The table lists formation energy, density and effective electron mass for 15 crystals that contain tantalum. All values were calculated with PBEsol in the unnamed plane-wave code.

| crystal | formation energy (eV/atom) | density (g/cm³) | electron mass (mₑ) |
|---|---|---|---|
| LaTaO4 (P2/c) | -3.2983 | 7.84 | 1.602 |
| ScTa3O9 (Pnma) | -3.0095 | 8.47 | 1.086 |
| KTaO3 (cubic perovskite) | -2.7377 | 7.03 | 0.387 |
| KLiTa2O6 (Fm-3m) | -2.6710 | 6.75 | 0.391 |
| TaNbO5 (I4mm) | -2.6461 | 4.47 | 0.386 |
| Rb2KTa2NbO9 (P3m1) | -2.6393 | 6.88 | 0.534 |
| Mg2TaAlO6 (Fm-3m) | -2.5380 | 5.40 | 0.310 |
| TaNbV2O10 (P1) | -2.5324 | 4.92 | 1.281 |
| TaVO4 (Cmc2_1) | -2.4614 | 7.14 | 1.409 |
| TaGaO4 (I4_1/amd) | -2.4053 | 7.90 | 1.473 |
| LaTaPb2O6 (I4/m) | -2.3034 | 9.10 | 0.333 |
| TaNbAg2O6 (R3) | -1.9476 | 8.12 | 0.664 |
| Ta3VS10 (Pm) | -0.6385 | 4.11 | 1.575 |
| LiTa2AgSe6 (R3) | -0.5696 | 7.23 | 0.393 |
| LiTaCu2Te4 (P-42m) | -0.3404 | 6.20 | 0.860 |

No clear trend links density to effective electron mass in this set. At the top of the range in effective electron mass stands LaTaO4 with 1.602 mₑ. At the bottom stands Mg2TaAlO6 with 0.310 mₑ.